Films that contain tin and their calculated surface energy, electron affinity, ionisation energy and minimum direct gap

For 20 films that contain tin, the surface energy, electron affinity, ionisation energy and minimum direct gap were calculated with PBEsol, using Quantum ESPRESSO, and are collected in the table that follows.

| crystal | crystal structure | film | surface energy (J/m²) | electron affinity (eV) | ionisation energy (eV) | minimum direct gap (eV) |
|---|---|---|---|---|---|---|
| ZnSnO3(001) | C2/m | 11.8 Å | 0.68 | 6.16 | 7.78 | 1.666 |
| SnO2(0001) | P3_121 | 10.4 Å | 0.61 | 5.60 | 7.35 | 1.766 |
| Cs2SnCl6(110) | Fm-3m | 7.3 Å | 0.09 | 4.28 | 7.19 | 2.909 |
| Mg2SnO4(010) | Pbam | 9.8 Å | 1.05 | 3.65 | 6.71 | 3.168 |
| Mg2Sn3O8(100) | C2/m | 14.8 Å | 0.54 | 3.96 | 6.43 | 2.628 |
| SnF2(001) | P2_12_12_1 | 12.3 Å | 0.14 | 2.24 | 5.71 | 4.067 |
| Sn2IF3(110) | Cmcm | 4.1 Å | 0.14 | 2.93 | 5.68 | 2.930 |
| Mg2ZnSnO4(110) | I4mm | 4.3 Å | 0.47 | 2.76 | 4.83 | 2.082 |
| Sn2TeS(11-20) | R-3m | 4.3 Å | 0.23 | 3.68 | 4.79 | 1.335 |
| ZnSn2O3(100) | C2/m | 4.4 Å | 0.61 | 3.89 | 4.75 | 0.904 |
| Ge4SnTe2S3(11-20) | R3m | 6.0 Å | 0.40 | 4.22 | 4.70 | 0.602 |
| SnPbTeS(11-20) | R3m | 4.3 Å | 0.23 | 3.49 | 4.68 | 1.354 |
| Sn2TeSe(11-20) | R-3m | 8.7 Å | 0.32 | 4.03 | 4.54 | 0.592 |
| Ge3SnTe4(010) | Cm | 8.4 Å | 0.33 | 4.09 | 4.53 | 0.492 |
| Ge2SnTe2Se(010) | Cm | 8.3 Å | 0.28 | 4.23 | 4.52 | 0.331 |
| GeSnTe2(010) | Cm | 6.4 Å | 0.44 | 4.27 | 4.51 | 0.487 |
| Sn4PbTe4Se(100) | I4/mmm | 8.8 Å | 0.32 | 4.14 | 4.38 | 0.309 |
| SnTe(001) | rock salt | 15.7 Å | 0.26 | 3.91 | 4.13 | 0.219 |
| Mg2Sn(110) | antifluorite | 9.5 Å | 0.66 | 3.49 | 3.77 | 0.283 |
| BaSnS2(010) | P2_1/c | 18.0 Å | 0.23 | 2.08 | 3.75 | 1.760 |

The minimum direct gap is largest for SnF2(001), which reaches 4.067 eV, and smallest for SnTe(001), which has 0.219 eV. A higher ionisation energy is generally accompanied by a larger minimum direct gap in this table. Consider, as a counterexample, ZnSnO3(001) and Sn2IF3(110). The ionisation energy is 7.78 eV for ZnSnO3(001) and 5.68 eV for Sn2IF3(110), whereas the minimum direct gap is 1.666 eV and 2.930 eV, so the minimum direct gap of ZnSnO3(001) is smaller despite its higher ionisation energy. Consider, too, Sn2TeSe(11-20) and BaSnS2(010). Here Sn2TeSe(11-20) has the higher ionisation energy, 4.54 eV against 3.75 eV, while its minimum direct gap of 0.592 eV is smaller than that of BaSnS2(010) (1.760 eV). Averaged over the 9 crystals that contain tellurium, the minimum direct gap is 0.636 eV. For the remaining crystals the mean is 2.197 eV.